Gap between filled and empty levels and maximum shift of a host atom in a set of sulfur interstitials

For 8 sulfur interstitials, the gap between filled and empty levels and maximum shift of a host atom were calculated with PBEsol, using VASP, and are listed in the table.

| crystal | crystal structure | defect | gap between filled and empty levels (eV) | max. shift of a host atom (Å) |
|---|---|---|---|---|
| Cd3Hg3Se5S | P3m1 | S interstitial, cell of 37 atoms | 0.00 | 1.5 |
| Zn3Cd3Te4S2 | P3m1 | S interstitial, cell of 37 atoms | 0.03 | 1.1 |
| TiS2 | Fd-3m | S interstitial, cell of 25 atoms | 0.08 | 1.1 |
| Sn2Pb3S5 | C2/m | S interstitial, cell of 31 atoms | 0.17 | 1.0 |
| TiSn3SeS7 | Cm | S interstitial, cell of 25 atoms | 0.25 | 1.1 |
| NaBiS2 | R-3m | S interstitial, cell of 29 atoms | 1.20 | 0.9 |
| Mg3CdS4 | R3m | S interstitial, −1.5% biaxial strain in the (111) plane, cell of 33 atoms | 2.17 | 1.0 |
| MgS | rock salt | S interstitial, cell of 33 atoms | 2.42 | 1.0 |

In most cases, a crystal whose maximum shift of a host atom is larger has a smaller gap between filled and empty levels. One exception is the S interstitial in MgS. Its maximum shift of a host atom of 1.0 Å is larger than the 0.9 Å of the S interstitial in NaBiS2, but its gap between filled and empty levels, 2.42 eV, is larger than that of the S interstitial in NaBiS2, 1.20 eV. The gap between filled and empty levels ranges from 0.00 eV for the S interstitial in Cd3Hg3Se5S to 2.42 eV for the S interstitial in MgS.